The values of mean nearest-neighbour distance and formation energy shown here for 10 crystals of space group Pmn2_1 were obtained from calculations with PBE, run in the unnamed code.

```
crystal,mean nearest-neighbour distance (Å),formation energy (eV/atom)
V2RuWO10,1.7672,-1.835
AlCuS2,2.2392,-0.731
NiPdSi2,2.3571,-0.475
NiPdSiGe,2.4066,-0.401
OsAsP,2.3615,-0.372
NiPdGe2,2.4384,-0.340
OsSbP,2.4462,-0.219
GaInN2,2.0132,-0.114
OsBiP,2.4714,-0.008
WBiAs,2.6204,0.420
```

Of all the entries, WBiAs reaches the highest formation energy and V2RuWO10 the lowest, with 0.420 eV/atom and -1.835 eV/atom respectively. There is a general tendency for a higher formation energy to go with a larger mean nearest-neighbour distance. A departure from this pattern is seen for GaInN2 and NiPdSiGe. Their formation energies are -0.114 eV/atom and -0.401 eV/atom, so GaInN2 has the higher formation energy, but the mean nearest-neighbour distances are 2.0132 Å and 2.4066 Å, so the mean nearest-neighbour distance of GaInN2 is smaller. Within the series OsAsP -0.372 eV/atom, OsSbP -0.219 eV/atom, OsBiP -0.008 eV/atom, where one element is replaced by the next one down its group, the formation energy increases every time.